Computed values of minimum direct gap and lattice parameter a across crystals of space group I-4m2 that contain selenium

Calculations with PBE in the unnamed code were carried out for 9 crystals of space group I-4m2 that contain selenium. The table gives the resulting minimum direct gap and lattice parameter a.

```
crystal    minimum direct gap (eV)  a (Å)
RbCa2AsSe                    0.811  5.001
RbMg2AsSe                    0.650  4.728
Cd5TeSe4                     0.371  4.453
Cd2PbSe2S                    1.097  4.433
ZnPb2Se2S                    1.019  4.391
ZnCd2Se2S                    0.765  4.195
Zn5TeSe4                     0.911  4.125
Mg2ZnSe2S                    2.047  4.108
BeCd2Se2S                    1.182  4.007
```

The largest lattice parameter a in the table belongs to RbCa2AsSe (5.001 Å), the smallest to BeCd2Se2S (4.007 Å). In general, the minimum direct gap is smaller where the lattice parameter a is larger, with some exceptions. The tendency does not hold for RbCa2AsSe and Cd5TeSe4: with 5.001 Å the lattice parameter a of RbCa2AsSe is larger than the 4.453 Å of Cd5TeSe4, while the minimum direct gap of RbCa2AsSe, 0.811 eV, is larger than that of Cd5TeSe4, 0.371 eV. The mean lattice parameter a is 4.227 Å for the 5 crystals that contain sulfur and 4.577 Å for all other crystals in the table.